The density of states near the Fermi level, surface energy and work function below were calculated for 11 films with (010) faces with PBEsol, using Quantum ESPRESSO.

```
crystal         crystal structure    film  DOS within 0.2 eV of the Fermi level (states/eV per atom)  surface energy (J/m²)  work function (eV)
HfTiNb2C4(010)               C2/m   7.9 Å                                                       0.32                   3.59                3.78
PdSe2(010)                   Pa-3   9.5 Å                                                       0.41                   0.35                4.81
MgSi(010)                     P-1   5.8 Å                                                       0.31                   0.79                3.29
Ta2NbN3(010)                 Imm2   9.0 Å                                                       0.52                   3.47                4.58
Zr5HfN6(010)                 C2/m  14.5 Å                                                       0.36                   2.84                2.86
ZrWSi(010)                   Ima2   9.4 Å                                                       0.87                   2.93                3.48
CoNiB2(010)                  Amm2   4.3 Å                                                       0.62                   3.26                4.94
TiSiGe(010)                  Fdd2   4.3 Å                                                       0.77                   1.79                4.24
W3Si4Ge2(010)                Fmm2   6.9 Å                                                       0.71                   2.15                4.40
CoNiGe2(010)               Pmn2_1  10.5 Å                                                       0.80                   2.44                4.74
Ca2In(010)                   Pnma   8.0 Å                                                       1.00                   0.73                3.28
```

Of all entries, CoNiB2(010) has the largest work function (4.94 eV) and Zr5HfN6(010) the smallest (2.86 eV). No clear link between work function and surface energy appears here.